Minimum direct gaps of crystals of space group C2/c

For 9 crystals of space group C2/c, the table gives the minimum direct gaps. The calculations used PBE0@PBE as implemented in GPAW. All structures were first relaxed with PBE. The mean atomic mass follows directly from the formula and was not calculated.

```
crystal  mean atomic mass (u)  minimum direct gap (eV)
Li2CO3                  12.31                      8.2
MgSiO3                  20.08                      7.3
LiTaO3                  47.18                      6.9
YNbO4                   40.97                      6.5
NaLiC2                  13.49                      5.6
AgAsO3                  46.16                      3.1
Cs3GaP2                 88.40                      2.5
Si5Sn3                  62.07                      1.6
SiSn                    73.40                      1.5
```

The minimum direct gap ranges from 1.5 eV for SiSn to 8.2 eV for Li2CO3. Where the minimum direct gap is larger, the mean atomic mass is usually lower. An exception is LiTaO3. Its minimum direct gap is larger than that of NaLiC2 (6.9 eV against 5.6 eV), but its mean atomic mass is higher: 47.18 u against 13.49 u. Averaged over the 5 crystals that contain oxygen, the minimum direct gap is 6.4 eV. The other crystals average 2.8 eV.